### Computed elastic constant C12, minimum optical phonon frequency and maximum zone-centre phonon frequency without LO shift for crystals of space group I4/mmm

What follows is a table of 13 crystals of space group I4/mmm with their elastic constant C12, minimum optical phonon frequency and maximum zone-centre phonon frequency without LO shift, each value calculated with PET-OMAD-S in UPET.

| crystal | C12 (GPa) | min. optical phonon at Γ (cm⁻¹) | max. phonon at Γ, no LO shift (cm⁻¹) |
|---|---|---|---|
| CsO2 | 27.85 | 127 | 1187 |
| YAl2GaN4 | 79.62 | -218 | 730 |
| Zr2HfCN2 | 191.36 | 150 | 584 |
| Lu3InN4 | 42.85 | 112 | 493 |
| Bi2SeO2 | 63.18 | 41 | 410 |
| SrPd2P2 | 67.88 | 88 | 378 |
| LaOs2Si2 | 100.84 | 103 | 377 |
| BaMg2Si2 | 18.90 | 120 | 367 |
| Al4Ag3 | 62.27 | 59 | 297 |
| TiW2 | 168.14 | 164 | 249 |
| YAg2 | 76.26 | 110 | 177 |
| K5Ca2Bi3 | 11.09 | 31 | 168 |
| Hf2Hg | 66.76 | 83 | 150 |

CsO2 comes out with the highest maximum zone-centre phonon frequency without LO shift in the table (1187 cm⁻¹), and Hf2Hg with the lowest maximum zone-centre phonon frequency without LO shift (150 cm⁻¹). As far as this table goes, the maximum zone-centre phonon frequency without LO shift shows no clear dependence on the minimum optical phonon frequency. In the phonon table, any negative frequency should be read as an imaginary one. Where one appears, the structure is not stable in this form.